We start from 6 crystals that contain cobalt. For each of them the table gives the minimum optical phonon frequency, Fermi velocity and mean nearest-neighbour distance, calculated at the PBEsol level with VASP 6.6.1.

| crystal | min. optical phonon at Γ (cm⁻¹) | mean Fermi velocity (×10⁵ m/s) | mean nearest-neighbour distance (Å) |
|---|---|---|---|
| TiAlCoPt (P4mm) | 132.1 | 2.799 | 2.5708 |
| CoNiRu2 (P-6m2) | 118.2 | 3.432 | 2.5092 |
| CoRu (P4/nmm) | 155.4 | 3.732 | 2.4905 |
| ZrInFeCo (F-43m) | 199.0 | 2.213 | 2.6721 |
| Al2CoCu (P2/m) | 121.7 | 4.221 | 2.5124 |
| CoNiRu2 (Pmmm) | 133.9 | 3.588 | 2.5470 |

- Crystals with a larger mean nearest-neighbour distance mostly have a lower Fermi velocity, although this is a tendency rather than a strict rule.
- The tendency does not hold for Al2CoCu and CoNiRu2 (P-6m2). The mean nearest-neighbour distance of Al2CoCu is larger, 2.5124 Å against 2.5092 Å, but its Fermi velocity, 4.221 ×10⁵ m/s, is higher than that of CoNiRu2 (P-6m2), 3.432 ×10⁵ m/s.
- The mean nearest-neighbour distance ranges from 2.4905 Å for CoRu to 2.6721 Å for ZrInFeCo.